### Calculated density and volume per atom for crystals of space group Cm

This page lists the density and volume per atom of 8 crystals of space group Cm. I calculated all values with r2SCAN+D3(BJ) in the unnamed code.

```
crystal      density (g/cm³)  volume per atom (Å³)
Hf2TeSe3               7.436                 26.85
BiSb3Te2Se4            6.464                 29.42
AlGaTe5                5.399                 32.28
Ga4TeSe2S              4.902                 25.26
GaCdCuS3               4.652                 20.34
B2AsP                  4.240                 12.48
Ga4SeS3                4.230                 22.28
TiS2                   3.238                 19.14
```

Of all entries, AlGaTe5 has the largest volume per atom, at 32.28 Å³, and B2AsP has the smallest, at 12.48 Å³. On the whole, volume per atom rises with density in this table, with some exceptions. Hf2TeSe3 does not fit the trend. Compared with AlGaTe5, its density is higher (7.436 g/cm³ against 5.399 g/cm³), while its volume per atom is smaller (26.85 Å³ against 32.28 Å³). I use the relation density = mean atomic mass / volume per atom throughout. In u and Å³, the result times 1.6605 is the density in g/cm³. Of the entries, 4 contain tellurium. Their mean volume per atom is 28.45 Å³, while the other crystals come to 18.56 Å³. For B2AsP the density is 4.240 g/cm³ and for Ga4SeS3 it is 4.230 g/cm³, nearly the same, while the volume per atom is 12.48 Å³ for B2AsP and 22.28 Å³ for Ga4SeS3.